Crystals of space group P3m1 that contain carbon: transverse speed of sound, minimum optical phonon frequency, elastic constant C13 and elastic constant C12

We ran PET-MAD-S 1.6 calculations in UPET 0.3.1 for 15 crystals of space group P3m1 that contain carbon. The table shows the resulting transverse speed of sound, minimum optical phonon frequency, elastic constant C13 and elastic constant C12.

| crystal | transverse speed of sound (km/s) | min. optical phonon at Γ (cm⁻¹) | C13 (GPa) | C12 (GPa) |
|---|---|---|---|---|
| Ti2W3CN4 | 3.918 | 76 | 133.6 | 150 |
| VW3CN3 | 3.440 | 76 | 188.3 | 181 |
| Hf2NbC2N | 3.742 | 102 | 147.0 | 125 |
| GePbC2 | 3.224 | 57 | 54.5 | 78 |
| ZrV5CN5 | 5.261 | 93 | 101.0 | 179 |
| HfMoC | 2.474 | 116 | 129.3 | 102 |
| Nb5MoP3C3 | 3.925 | 70 | 181.8 | 127 |
| TaMo2CN2 | 3.854 | 127 | 134.0 | 167 |
| Si7PbC8 | 5.615 | 61 | 59.4 | 99 |
| ZrTa5CN5 | 3.616 | 65 | 94.7 | 181 |
| TaWSiC | 3.335 | 135 | 183.9 | 109 |
| Ti3Al2WC2 | 4.344 | 87 | 87.2 | 59 |
| Zr2TaSi3C6 | 3.601 | 38 | 93.8 | 96 |
| Si3Ge2PbC2 | 2.905 | 50 | 44.5 | 59 |
| ZrHfCN | 3.759 | 151 | 96.8 | 114 |

Compare VW3CN3 and ZrV5CN5. Their elastic constant C12 is almost the same, 181 GPa and 179 GPa, but the elastic constant C13 differs: 188.3 GPa against 101.0 GPa. Crystals with a higher elastic constant C12 mostly have a higher elastic constant C13 as well. Compare ZrTa5CN5 and TaWSiC. ZrTa5CN5 has a higher elastic constant C12 (181 GPa, against 109 GPa for TaWSiC), but a lower elastic constant C13 (94.7 GPa, against 183.9 GPa). The 7 crystals that contain nitrogen have a mean elastic constant C12 of 157 GPa. For the others, the mean is 91 GPa.